## Density of states near the Fermi level and Fermi velocity for a set of crystals that contain hafnium

For 10 crystals that contain hafnium, the density of states near the Fermi level and Fermi velocity were calculated with LDA (VWN) using FLEUR. The results are given below. The calculations used structures previously relaxed with r2SCAN. The mean atomic mass in the table is taken from the chemical formula, not from the calculations.

```
crystal           DOS within 0.2 eV of the Fermi level (states/eV per atom)  mean atomic mass (u)  mean Fermi velocity (×10⁵ m/s)
Hf2Mo (I4/mmm)                                                         1.44                 151.0                            3.19
HfTaCu2 (P-6m2)                                                        0.82                 121.6                            2.89
Hf2TiN (Cmmm)                                                          0.65                 104.7                            3.00
HfAl (Cmcm)                                                            0.58                 102.7                            4.58
Hf2NbN (Cmmm)                                                          0.54                 116.0                            3.40
ZrHf2N (Cmmm)                                                          0.46                 115.6                            3.82
HfPt (Cmcm)                                                            0.45                 186.8                            4.32
HfTaCN (R3m)                                                           0.30                  96.4                            7.57
HfTaC2 (P-6m2)                                                         0.29                  95.9                            6.07
ZrHfSi2 (P4/mmm)                                                       0.25                  81.5                            3.81
```

The Fermi velocity ranges from 2.89 ×10⁵ m/s for HfTaCu2 to 7.57 ×10⁵ m/s for HfTaCN. Crystals with a higher Fermi velocity tend to have a lower density of states near the Fermi level.

HfAl and ZrHfSi2 run against this tendency: HfAl has the higher Fermi velocity (4.58 ×10⁵ m/s against 3.81 ×10⁵ m/s), yet its density of states near the Fermi level is higher (0.58 states/eV per atom against 0.25 states/eV per atom). The 3 crystals that contain tantalum have a mean Fermi velocity of 5.51 ×10⁵ m/s, the others one of 3.73 ×10⁵ m/s.